### Crystals that contain aluminium: minimum direct gap and electronic permittivity

The table below lists the minimum direct gap and electronic permittivity of 6 crystals that contain aluminium, calculated with PBE+D3 in Quantum ESPRESSO 7.5.

| crystal | minimum direct gap (eV) | electronic relative permittivity |
|---|---|---|
| AlSb (zinc blende) | 1.4 | 11.85 |
| AlP (wurtzite) | 2.4 | 8.16 |
| AlP (zinc blende) | 3.2 | 8.13 |
| AlN (P6_3/mmc) | 3.4 | 4.65 |
| AlN (zinc blende) | 4.1 | 4.61 |
| Al2O3 (R-3c) | 6.0 | 3.27 |

In this set of crystals, the sequence by electronic permittivity and the sequence by minimum direct gap run exactly opposite to each other. Among these crystals, the minimum direct gap is largest for Al2O3 (6.0 eV) and smallest for AlSb (1.4 eV).